## Elastic constant C13, Young's modulus and elastic constant C12 of crystals of space group P4mm

Using PET-OMat-S in UPET 0.3.1, the elastic constant C13, Young's modulus and elastic constant C12 were calculated for 13 crystals of space group P4mm, and the results are tabulated below.

| crystal | C13 (GPa) | Young's modulus (GPa) | C12 (GPa) |
|---|---|---|---|
| TaCr2WN2 | 143 | 379 | 334.46 |
| TiTaNb2N4 | 161 | 310 | 284.44 |
| Ti2TaWN2 | 148 | 240 | 217.92 |
| MnNi3Pt4 | 137 | 198 | 156.07 |
| Fe2Co3Pd3 | 109 | 181 | 99.37 |
| Fe3CoNiPt | 173 | 181 | 108.04 |
| TiAlCoRh | 145 | 180 | 134.66 |
| NiPdSi2 | 123 | 143 | 156.37 |
| Ti2AlCu | 103 | 142 | 62.35 |
| FeCoSiGe | 142 | 106 | 99.16 |
| Hf2Sn2PI | 52 | 89 | 80.11 |
| Na2Al2SiGe | 18 | 56 | 27.38 |
| Na2Al2SiAs | 21 | 43 | 26.70 |

- Values of elastic constant C13 range from 18 GPa for Na2Al2SiGe to 173 GPa for Fe3CoNiPt.
- Where the elastic constant C13 is higher, the Young's modulus is mostly higher too.
- Compare Fe3CoNiPt with TaCr2WN2: the elastic constant C13 is 173 GPa against 143 GPa, so higher for Fe3CoNiPt, while the Young's modulus of Fe3CoNiPt is lower, 181 GPa against 379 GPa.